## Transverse speed of sound, Young's modulus, density and maximum zone-centre phonon frequency without LO shift of crystals that contain zirconium

The transverse speed of sound, Young's modulus, density and maximum zone-centre phonon frequency without LO shift shown here for 8 crystals that contain zirconium are calculated values. SevenNet 0.13.0 was used, with SevenNet-l3i5 as the method.

```
crystal	transverse speed of sound (km/s)	Young's modulus (GPa)	density (g/cm³)	max. phonon at Γ, no LO shift (cm⁻¹)
Zr3HfO8 (C222)	2.677	109.4	5.465	774
Zr2NbSiO8 (Cmmm)	4.287	246.7	5.142	738
Ba3Zr2HfO9 (Cmmm)	3.704	228.4	6.668	735
Ba3ZrHf2O9 (P4/mmm)	3.580	236.1	7.392	697
Ca2ZrTeO6 (C2/m)	3.606	160.1	4.716	660
Ce3ZrO8 (P4/mmm)	3.339	200.8	6.804	592
ZrHfNbN3 (I4mm)	3.329	281.4	9.573	533
ZrTa3Si8 (Amm2)	2.777	159.0	7.677	384
```

Maximum zone-centre phonon frequency without LO shift and density tend to run in opposite directions: where the maximum zone-centre phonon frequency without LO shift is higher, the density is mostly lower. An exception is found for Zr3HfO8 and Ca2ZrTeO6: the maximum zone-centre phonon frequency without LO shift of Zr3HfO8 is higher (774 cm⁻¹ against 660 cm⁻¹), yet its density is higher (5.465 g/cm³ against 4.716 g/cm³). The highest density in the table is found for ZrHfNbN3 (9.573 g/cm³), the lowest for Ca2ZrTeO6 (4.716 g/cm³).